# Data set: defect formation energy and gap between filled and empty levels of point defects in crystals that contain oxygen

The data set covers 7 point defects in crystals that contain oxygen. For each of them the defect formation energy and gap between filled and empty levels were calculated in VASP with r2SCAN, and the results are listed in the table.

```
crystal	crystal structure	defect	defect formation energy (eV)	gap between filled and empty levels (eV)
MgSe2O5	Pbcn	Mg interstitial, cell of 33 atoms	-1.755	3.02
MgZn2O3	Pmm2	O vacancy (site 2 of 4), cell of 23 atoms	4.676	1.92
YTaSi2O8	I-4	O vacancy (site 2 of 2), cell of 23 atoms	5.919	1.88
InHO2	Pmn2_1	H interstitial, cell of 33 atoms	1.494	0.00
NiSbO3	R3	Sb-on-Ni antisite (site 1 of 2), cell of 40 atoms	2.816	0.00
Rb3TaO8	I-42m	Rb vacancy (8-fold site), cell of 23 atoms	4.396	0.00
Ca3GeO	Imma	H interstitial, cell of 31 atoms	0.688	0.00
```

The gaps between filled and empty levels do not follow the defect formation energies in any clear way across this set.

The defects considered here are neutral, with energies given for atoms exchanged with the pure elements.